Formation energy, mean nearest-neighbour distance and density of crystals of three elements: calculated values

The formation energy, mean nearest-neighbour distance and density of 12 crystals of three elements are given below. These values come from calculations with PBE in GPAW. The mean atomic mass is not a calculated result. It follows directly from the chemical formula.

```
crystal                   mean atomic mass (u)  formation energy (eV/atom)  mean nearest-neighbour distance (Å)  density (g/cm³)
GePb2C (R3m)                            124.76                      0.9660                                 2.44              8.0
Al5CuAg (P-6m2)                          43.76                     −0.0164                                 2.74              4.5
NbV5Ga2 (P-4m2)                          60.88                     −0.1523                                 2.44              7.0
AlInP2 (P3m1)                            50.94                     −0.4138                                 2.43              3.6
Ti8Si7Ge (P2/m)                          40.76                     −0.5142                                 2.63              4.6
Al3WN4 (P-6m2)                           40.10                     −0.6304                                 2.07              7.3
Nb3AlC2 (P6_3/mmc)                       54.95                     −0.6407                                 2.31              6.8
GaW4S8 (F-43m)                           81.66                     −0.6654                                 2.35              7.5
Zn4SeS3 (Cm)                             54.58                     −0.7887                                 2.37              4.3
BaSnO2 (R3m)                             72.01                     −1.7946                                 2.27              5.5
SrSnO3 (Imma)                            50.87                     −2.2044                                 2.17              6.2
KMgF3 (cubic perovskite)                 24.08                     −3.2683                                 2.19              3.0
```

Next we compare the mean nearest-neighbour distance with the formation energy. Crystals with a larger mean nearest-neighbour distance mostly have a higher formation energy as well. An exception to the trend: Zn4SeS3 has a larger mean nearest-neighbour distance than Al3WN4 (2.37 Å against 2.07 Å), but a lower formation energy (−0.7887 eV/atom against −0.6304 eV/atom). The mean nearest-neighbour distance ranges from 2.07 Å for Al3WN4 to 2.74 Å for Al5CuAg. So Al5CuAg has the largest value, and Al3WN4 has the smallest.